## Films with (100) faces: work function, density of states near the Fermi level and maximum atomic spin moment

Using SIESTA with optB88-vdW, the work function, density of states near the Fermi level and maximum atomic spin moment were calculated for 6 films with (100) faces, and the results are collected in the table below. For the relaxation of the crystal structures, PBEsol was used, a different method from the one behind these values.

| crystal | crystal structure | film | work function (eV) | DOS within 0.2 eV of the Fermi level (states/eV per atom) | max. spin moment of an atom (μB) |
|---|---|---|---|---|---|
| Ti2V2CN(100) | C2/m | 6.8 Å | 3.0 | 0.87 | 1.019 |
| LaYFe2Si2(100) | – | 8 Å, Y at the surface | 3.1 | 0.80 | 1.416 |
| CoNiCu(100) | Imm2 | 6.2 Å | 4.3 | 1.32 | 1.808 |
| Co4NiPt2(100) | C2/m | 12.7 Å | 4.9 | 1.24 | 1.906 |
| TiCrO4(100) | Cmmm | 6.4 Å | 6.3 | 0.40 | 1.914 |
| CoPd(100) | Pmmn | 4.0 Å | 4.5 | 1.31 | 2.052 |

When the crystals are compared, those with a larger work function usually also show a larger maximum atomic spin moment, though there may be exceptions. Co4NiPt2(100) and CoPd(100) go against this tendency. Co4NiPt2(100) has the larger work function of the two (4.9 eV against 4.5 eV), but its maximum atomic spin moment (1.906 μB) is smaller than that of CoPd(100) (2.052 μB).

Looking at the maximum atomic spin moment, the two ends of the range are CoPd(100) with 2.052 μB and Ti2V2CN(100) with 1.019 μB. Taking only the 3 crystals that contain cobalt, the mean maximum atomic spin moment comes out as 1.922 μB, compared with 1.450 μB for the remaining ones.